This table holds calculated minimum direct gaps for 12 crystals of space group P6_3/mmc. The calculations used r2SCAN+rVV10 and were run in VASP. Before these calculations, all structures had been relaxed with PBEsol. Mean atomic mass comes from the chemical formula, not from the calculations.

<table>
<tr><th>crystal</th><th>minimum direct gap (eV)</th><th>mean atomic mass (u)</th></tr>
<tr><td>CsCdBr3</td><td>3.5</td><td>97</td></tr>
<tr><td>Hf2SN2</td><td>2.3</td><td>83</td></tr>
<tr><td>ScInSe3</td><td>0.6</td><td>79</td></tr>
<tr><td>ScInS3</td><td>1.5</td><td>51</td></tr>
<tr><td>CoAgO2</td><td>1.3</td><td>50</td></tr>
<tr><td>LaScO3</td><td>3.8</td><td>46</td></tr>
<tr><td>LuAl3C3</td><td>1.6</td><td>42</td></tr>
<tr><td>ScInO3</td><td>2.9</td><td>42</td></tr>
<tr><td>LiNbS2</td><td>1.8</td><td>41</td></tr>
<tr><td>AlInO3</td><td>3.3</td><td>38</td></tr>
<tr><td>Si</td><td>1.4</td><td>28</td></tr>
<tr><td>ScAl3C3</td><td>1.7</td><td>23</td></tr>
</table>

Of all crystals listed, LaScO3 has the largest minimum direct gap (3.8 eV) and ScInSe3 the smallest (0.6 eV). The mean atomic mass does not follow the minimum direct gap in any clear way in these data. The 4 crystals that contain oxygen have a mean minimum direct gap of 2.8 eV. The others have a mean of 1.8 eV. Down the group, with only one element changed, the minimum direct gap falls steadily: ScInO3 2.9 eV, ScInS3 1.5 eV, ScInSe3 0.6 eV.